Below are 10 crystals that contain oxygen. Their effective electron mass and band gap were calculated with PBE+D3. The program was Quantum ESPRESSO. Structure relaxation was done separately, with PBE. The mean atomic mass was not calculated. It is taken from the formula.

```
crystal,electron mass (mₑ),band gap (eV),mean atomic mass (u)
KBiO2 (R-3m),0.35,0.95,70.0
Cs3IO (P6_3/mmc),0.34,1.55,108.3
AlInO3 (R3c),0.28,2.29,38.0
Ge2N2O (Cmc2_1),0.31,2.47,37.9
ZnAgP2HO7 (P-1),0.48,2.63,29.0
SnCO4 (I-4),0.61,2.64,32.5
Na7AgB4O10 (P1),0.56,2.69,21.5
SiGeO4 (P2_1),0.59,4.04,27.5
SiO2 (C222_1),0.56,5.56,20.0
Si2CO6 (C2),0.53,6.14,18.2
```

No crystal in the table has an effective electron mass above that of SnCO4, which is 0.61 mₑ. No crystal has one below that of AlInO3, which is 0.28 mₑ. Crystals with a larger band gap mostly have a larger effective electron mass as well.

An exception is Si2CO6. Its band gap of 6.14 eV is larger than the 2.64 eV of SnCO4. Its effective electron mass of 0.53 mₑ is smaller than the 0.61 mₑ of SnCO4. 3 crystals in the table contain silicon. Their mean effective electron mass is 0.56 mₑ. The mean for the others is 0.42 mₑ.